## Crystals that contain arsenic, calculated elastic constant C33 and longitudinal speed of sound

The table lists elastic constant C33 and longitudinal speed of sound for 17 crystals that contain arsenic, calculated with MACE-MPA-0 in MACE 0.3.16.

| crystal | structure | C33 (GPa) | longitudinal speed of sound (km/s) |
|---|---|---|---|
| Rb2Ca2SbAs | P4mm | 32.3 | 3.336 |
| MgSnAs2 | I-42d | 62.9 | 4.180 |
| SrZnAl2As | P3m1 | 65.0 | 3.609 |
| Al2Ga2Sb3As | P-4m2 | 75.1 | 4.373 |
| BaMg2As2 | P-3m1 | 83.7 | 4.788 |
| GaIn4Sb3As2 | R3m | 83.8 | 3.647 |
| SrMgCuAs2 | P3m1 | 86.0 | 4.249 |
| AlGa4As5 | I-4 | 96.2 | 4.866 |
| CaZn2AsP | P3m1 | 96.3 | 4.768 |
| InBSbAs | R3m | 101.0 | 3.870 |
| Ga5As4P | R3m | 132.8 | 4.900 |
| Sc2AsS | R-3m | 142.4 | 6.245 |
| MgZr2As3Cl | P4/mmm | 167.9 | 4.760 |
| BeGeAsP | R3m | 172.6 | 5.792 |
| Al2Ga3As2N3 | R3m | 190.2 | 5.231 |
| Al5As2P2N | R3m | 190.7 | 6.263 |
| Na2TaAsO6 | R-3 | 277.8 | 6.118 |

In most cases, the elastic constant C33 increases as the longitudinal speed of sound does. Against this tendency, BaMg2As2 has a higher longitudinal speed of sound than InBSbAs (4.788 km/s against 3.870 km/s) and still a lower elastic constant C33 (83.7 GPa against 101.0 GPa). The tendency also fails for AlGa4As5 and MgZr2As3Cl. With longitudinal speed of sound values of 4.866 km/s and 4.760 km/s, AlGa4As5 has the higher longitudinal speed of sound, yet its elastic constant C33, 96.2 GPa, is lower than that of MgZr2As3Cl, 167.9 GPa. Al5As2P2N has the highest longitudinal speed of sound in the table, 6.263 km/s. The lowest longitudinal speed of sound, 3.336 km/s, belongs to Rb2Ca2SbAs.